## Band gap and electron affinity in a set of films that contain magnesium

I used SIESTA with PBE+D3 to calculate the band gap and electron affinity of 15 films that contain magnesium, and the table lists the results. The crystal structures were relaxed beforehand with a different method, PBEsol.

| crystal | crystal structure | film | band gap (eV) | electron affinity (eV) |
|---|---|---|---|---|
| Mg2SiSnN4(100) | I-4 | 11.8 Å | 0.203 | 4.817 |
| MgZn2CdO4(11-20) | P3m1 | 6.6 Å | 1.611 | 4.024 |
| MgHg4S5(100) | I-4m2 | 6.2 Å | 1.293 | 3.944 |
| Mg2Cd2HgS5(11-20) | R3m | 8.2 Å | 2.074 | 3.774 |
| MgCd4Se4S(100) | Imm2 | 4.3 Å | 2.304 | 3.389 |
| MgZn2Cd2Te5(010) | Imm2 | 8.9 Å | 1.955 | 3.285 |
| MgZn3SeS3(010) | Cm | 9.7 Å | 2.897 | 3.236 |
| MgCdTeS(11-20) | P3m1 | 4.3 Å | 2.939 | 2.999 |
| Mg5SeS4(11-20) | R3m | 8.1 Å | 3.213 | 2.989 |
| MgZnO2(110) | P4/mmm | 6.4 Å | 1.461 | 2.980 |
| MgGeN2(010) | Pna2_1 | 16.6 Å | 2.322 | 2.978 |
| MgSiO3(001) | C2/c | 7.4 Å | 3.075 | 2.667 |
| Mg4CdO5(010) | Immm | 4.4 Å | 2.319 | 2.592 |
| MgSiN2(100) | Pna2_1 | 10.6 Å | 2.243 | 2.331 |
| MgO(001) | rock salt | 12.6 Å | 4.050 | 1.015 |

- Of the crystals in the table, MgO(001) has the largest band gap (4.050 eV) and Mg2SiSnN4(100) the smallest (0.203 eV).
- Crystals with a larger electron affinity mostly have a smaller band gap.
- MgCd4Se4S(100) does not fit this tendency: its electron affinity is larger than that of MgZnO2(110) (3.389 eV against 2.980 eV), yet its band gap is larger (2.304 eV against 1.461 eV).
- The electron affinity does not separate Mg5SeS4(11-20) and MgZnO2(110) (2.989 eV against 2.980 eV), but the band gap does, at 3.213 eV and 1.461 eV.